### Films with (001) faces: minimum direct gap, electron affinity and surface energy

We calculated the minimum direct gap, electron affinity and surface energy of 10 films with (001) faces with LDA, using CP2K 2026.2, and collected the results in the table below.

| crystal | crystal structure | film | minimum direct gap (eV) | electron affinity (eV) | surface energy (J/m²) |
|---|---|---|---|---|---|
| MgF2(001) | rutile | 4.6 Å | 5.540 | 2.163 | 1.430 |
| KCl(001) | rock salt | 9.3 Å | 4.997 | 1.418 | 0.200 |
| AlN(001) | rock salt | 12.2 Å | 3.802 | 1.276 | 1.672 |
| Al2Ge2O7(001) | C2/c | 13.7 Å | 3.656 | 4.417 | 1.522 |
| CaMoO4(001) | I4_1/a | 8.5 Å | 3.236 | 4.442 | 0.728 |
| ZrSO(001) | P2_13 | 8.5 Å | 2.099 | 3.137 | 1.731 |
| TiO2(001) | I4_1/amd | 12.1 Å | 1.760 | 5.076 | 1.418 |
| Ga2O3(001) | C2/m | 11.4 Å | 1.152 | 6.066 | 1.468 |
| SnO2(001) | Pbcn | 7.9 Å | 0.692 | 6.953 | 1.841 |
| Sc2InN3(001) | Immm | 9.6 Å | 0.665 | 3.455 | 2.950 |

The minimum direct gap is largest for MgF2(001) (5.540 eV) and smallest for Sc2InN3(001) (0.665 eV). There is a tendency for a larger electron affinity to come with a smaller minimum direct gap, with some exceptions. For TiO2(001) against Sc2InN3(001) it works the other way: the larger electron affinity belongs to TiO2(001) (5.076 eV against 3.455 eV), but the minimum direct gap of TiO2(001) is larger (1.760 eV against 0.665 eV). MgF2(001) is another exception: its electron affinity is larger than that of AlN(001) (2.163 eV against 1.276 eV), yet its minimum direct gap is larger (5.540 eV against 3.802 eV). The 6 crystals that contain oxygen have a mean minimum direct gap of 2.099 eV, compared with 3.751 eV for the others.